Calculated mean nearest-neighbour distance and effective electron mass of crystals of four elements

Below are 14 crystals of four elements, each with its mean nearest-neighbour distance and effective electron mass as calculated with PBEsol in VASP 6.6.1.

```json
[
  {"crystal": "Zn4Te2SeS (P3m1)", "mean nearest-neighbour distance (Å)": 2.4654, "electron mass (mₑ)": 0.1},
  {"crystal": "MgCd4Te3Se2 (I-4m2)", "mean nearest-neighbour distance (Å)": 2.7096, "electron mass (mₑ)": 0.1},
  {"crystal": "BaAlInO4 (R3m)", "mean nearest-neighbour distance (Å)": 2.0482, "electron mass (mₑ)": 0.3},
  {"crystal": "MgCd4SeS4 (R3m)", "mean nearest-neighbour distance (Å)": 2.5149, "electron mass (mₑ)": 0.1},
  {"crystal": "YSc3In2N6 (Amm2)", "mean nearest-neighbour distance (Å)": 2.2384, "electron mass (mₑ)": 0.4},
  {"crystal": "SrTaNO2 (I4/mcm)", "mean nearest-neighbour distance (Å)": 2.1383, "electron mass (mₑ)": 0.4},
  {"crystal": "Al3InAs2P2 (R3m)", "mean nearest-neighbour distance (Å)": 2.4160, "electron mass (mₑ)": 0.3},
  {"crystal": "Al2Ga6AsP7 (P3m1)", "mean nearest-neighbour distance (Å)": 2.3650, "electron mass (mₑ)": 0.3},
  {"crystal": "ScInB2O6 (R32)", "mean nearest-neighbour distance (Å)": 1.5343, "electron mass (mₑ)": 0.6},
  {"crystal": "Zr3PbO4F6 (Fm-3m)", "mean nearest-neighbour distance (Å)": 2.1792, "electron mass (mₑ)": 1.1},
  {"crystal": "Li3La2YO6 (C2/m)", "mean nearest-neighbour distance (Å)": 1.9251, "electron mass (mₑ)": 0.5},
  {"crystal": "Rb4Al3GaO8 (P-4m2)", "mean nearest-neighbour distance (Å)": 2.1420, "electron mass (mₑ)": 0.4},
  {"crystal": "LaYGa2O6 (Fm-3m)", "mean nearest-neighbour distance (Å)": 2.0738, "electron mass (mₑ)": 0.5},
  {"crystal": "Cs2AgPCl6 (Fm-3m)", "mean nearest-neighbour distance (Å)": 2.6749, "electron mass (mₑ)": 0.3}
]
```

ScInB2O6 marks the lower end of the mean nearest-neighbour distance values with 1.5343 Å, and MgCd4Te3Se2 the upper end with 2.7096 Å. A larger effective electron mass tends to go with a smaller mean nearest-neighbour distance in this table.

The tendency does not hold between Zr3PbO4F6 and BaAlInO4: the effective electron mass is 1.1 mₑ for Zr3PbO4F6 and 0.3 mₑ for BaAlInO4, but the mean nearest-neighbour distance is 2.1792 Å for Zr3PbO4F6 and 2.0482 Å for BaAlInO4, so Zr3PbO4F6 has the larger mean nearest-neighbour distance. Likewise, Cs2AgPCl6 reaches a larger effective electron mass than Zn4Te2SeS, 0.3 mₑ compared with 0.1 mₑ, while its mean nearest-neighbour distance is larger, with 2.6749 Å for Cs2AgPCl6 and 2.4654 Å for Zn4Te2SeS.